Data brief: band gaps of crystals of space group R3

Using VASP 6.6.1, mBJ calculations were carried out for 12 crystals of space group R3. The table holds their calculated band gaps. The calculations used structures relaxed beforehand with PBEsol. The mean atomic mass in the table was not a calculated result but followed from the formula.

```
crystal     band gap (eV)  mean atomic mass (u)
Cd2GeSnO6            2.61                 51.22
GaIn3O6              3.38                 51.02
Mg2GeSnO6            4.13                 33.59
Li2NbPO6             4.38                 23.38
Li2ZrWO6             4.15                 38.49
AlB5N6               6.73                 13.76
Li2NbSbO6            4.25                 32.45
NaLiMoSnO6           2.94                 34.06
Li2NbAsO6            4.18                 27.77
Hf3Si3N8             3.94                 52.27
ZrTiZn2O6            3.56                 36.58
ZnCdSi2O6            5.07                 33.00
```

Where the mean atomic mass was higher, the band gap was usually smaller. Hf3Si3N8 (mean atomic mass 52.27 u, band gap 3.94 eV) and NaLiMoSnO6 (mean atomic mass 34.06 u, band gap 2.94 eV) did not fit: the crystal with the higher mean atomic mass had the larger band gap. The series Li2NbPO6 4.38 eV, Li2NbAsO6 4.18 eV, Li2NbSbO6 4.25 eV differed in one element only, taken down a group, yet the band gap went up at some steps and down at others. The band gap was largest for AlB5N6, with 6.73 eV, and smallest for Cd2GeSnO6, with 2.61 eV.